**The density, electronic permittivity, minimum optical phonon frequency and birefringence of crystals that contain oxygen**

The density, electronic permittivity, minimum optical phonon frequency and birefringence of 6 crystals that contain oxygen were computed with PBEsol. The unnamed code was used for all runs, and the table shows the results.

```
crystal            density (g/cm³)  electronic relative permittivity  min. optical phonon at Γ (cm⁻¹)  birefringence, extraordinary less ordinary index
LaClO (P4/nmm)               5.570                               4.5                              115                                             -0.05
CuScO2 (P6_3/mmc)            4.655                               6.1                               50                                             -0.16
SiO2 (P4_12_12)              2.247                               2.3                               37                                              0.00
TiSiO4 (I-4m2)               3.861                               5.0                              247                                              0.07
Cs3NbO8 (I-42m)              4.623                               3.0                               35                                              0.00
ZrSnO3 (P4mm)                6.016                               6.5                             -117                                             -0.06
```

Crystals with a higher birefringence mostly have a lower density. Compare LaClO with CuScO2. The birefringence is -0.05 for LaClO and -0.16 for CuScO2. The density is 5.570 g/cm³ for LaClO and 4.655 g/cm³ for CuScO2, so it is higher for the crystal with the higher birefringence. At the top of the range in density is ZrSnO3, with 6.016 g/cm³. At the bottom is SiO2, with 2.247 g/cm³.

Some phonon frequencies in the table may be negative. These are imaginary frequencies, and they mean the structure is not stable in this form.